The table lists the band gaps of 14 crystals of 5 elements, calculated with AM05 in SIESTA 5.4.2. The structures used here come from an earlier relaxation with PBEsol. No calculation is involved in the mean atomic mass. It is fixed by the formula.

\begin{tabular}{lrrr}
\hline
crystal & structure & band gap (eV) & mean atomic mass (u) \\
\hline
PdPt2RuSi2Ge2 & Pm & 0.00 & 99.9 \\
Ba4Cu4SbAsP2 & Imm2 & 0.00 & 88.5 \\
LaYCo4Au4As4 & Pm & 0.00 & 110.8 \\
Ti2V2Mn2FeCo & P4mm & 0.00 & 52.8 \\
NiPdPt2Si2Ge2 & Pm & 0.00 & 94.6 \\
Ge2BiSbTeSe4 & Cm & 0.00 & 102.2 \\
Sc2GeTeSeS2 & Imm2 & 0.26 & 61.9 \\
Mg2HgTeSeS & Pm & 0.79 & 81.3 \\
Cs4NaLiSb2Cl12 & I4/mmm & 0.95 & 61.5 \\
Al2Ga3InAsN5 & P3 & 1.43 & 43.6 \\
BaSrHfTiO6 & P4mm & 1.84 & 54.7 \\
ZrHfSn2Pb4O12 & Amm2 & 2.23 & 76.4 \\
HfSiGeSnO8 & I-4 & 2.59 & 43.8 \\
BaAlGaBr2O3 & P-62c & 2.69 & 55.2 \\
\hline
\end{tabular}

Across the table, the mean atomic mass largely falls as the band gap rises. The trend does not hold for ZrHfSn2Pb4O12 compared with Ti2V2Mn2FeCo. With a band gap of 2.23 eV against 0.00 eV, ZrHfSn2Pb4O12 still has the higher mean atomic mass, 76.4 u against 52.8 u. The mean band gap is 2.34 eV for the 4 crystals that contain oxygen and 0.34 eV for all others.